### Values of band gap, mean nearest-neighbour distance, surface energy and ionisation energy calculated for films with (10-10) faces that contain selenium

Below are the band gap, mean nearest-neighbour distance, surface energy and ionisation energy of 9 films with (10-10) faces that contain selenium, obtained from r2SCAN calculations in VASP 6.6.1.

```
crystal,crystal structure,film,band gap (eV),mean nearest-neighbour distance (Å),surface energy (J/m²),ionisation energy (eV)
Mg3Se2S(10-10),P-3m1,9.8 Å,1.1,2.50,1.11,4.5
Pb6Te5Se(10-10),P-3m1,3.9 Å,0.7,2.95,0.42,4.6
ZnSe(10-10),wurtzite,13.8 Å,2.2,2.41,0.38,5.9
CdSe(10-10),wurtzite,14.9 Å,1.4,2.62,0.32,6.0
Cd2SeS(10-10),P6_3mc,3.7 Å,2.1,2.49,0.32,5.8
Cd3TeSe2(10-10),P6_3mc,3.8 Å,1.9,2.62,0.25,5.6
ZnPbSeS(10-10),P6_3mc,10.2 Å,1.4,2.49,0.21,5.4
CdPbSeS(10-10),P6_3mc,7.1 Å,2.0,2.64,0.17,5.5
CdPbSe2(10-10),P6_3mc,7.3 Å,1.8,2.70,0.16,5.5
```

At the top of the band gap scale stands ZnSe(10-10) with 2.2 eV, at the bottom Pb6Te5Se(10-10) with 0.7 eV. Crystals with a larger band gap tend to have a higher ionisation energy as well. The trend does not hold for CdPbSeS(10-10) relative to CdSe(10-10). The band gap is larger for CdPbSeS(10-10) (2.0 eV) than for CdSe(10-10) (1.4 eV), while the ionisation energy is lower for CdPbSeS(10-10) (5.5 eV) than for CdSe(10-10) (6.0 eV). A mean band gap of 1.8 eV is found for the 5 crystals that contain cadmium, compared with 1.4 eV for all others.